This table gathers calculated values of volume per atom and formation energy for 10 crystals of three elements. The calculations used PBE and were run in VASP.

```
crystal            volume per atom (Å³)  formation energy (eV/atom)
AlIn4Sb5 (Cm)                     35.11                      -0.128
Ga3BiN4 (Pm)                      13.73                       0.013
Nd3Mn6Al2 (I-42m)                 18.99                       0.001
HfGe3O8 (C2/m)                    10.48                      -2.042
YGaP2 (P3m1)                      26.15                      -0.612
ZnNi2Re (Pmmm)                    12.61                      -0.009
Pr2MnGe2 (P4/mbm)                 23.88                      -0.529
Ga6BiSb5 (P-4m2)                  30.57                      -0.130
Ti6PdIr (P-6m2)                   16.22                      -0.315
TaNbC2 (Pm)                       12.14                      -0.158
```

At the two ends of the formation energy range sit Ga3BiN4, with 0.013 eV/atom, and HfGe3O8, with -2.042 eV/atom. Here the formation energy and the volume per atom appear largely unrelated.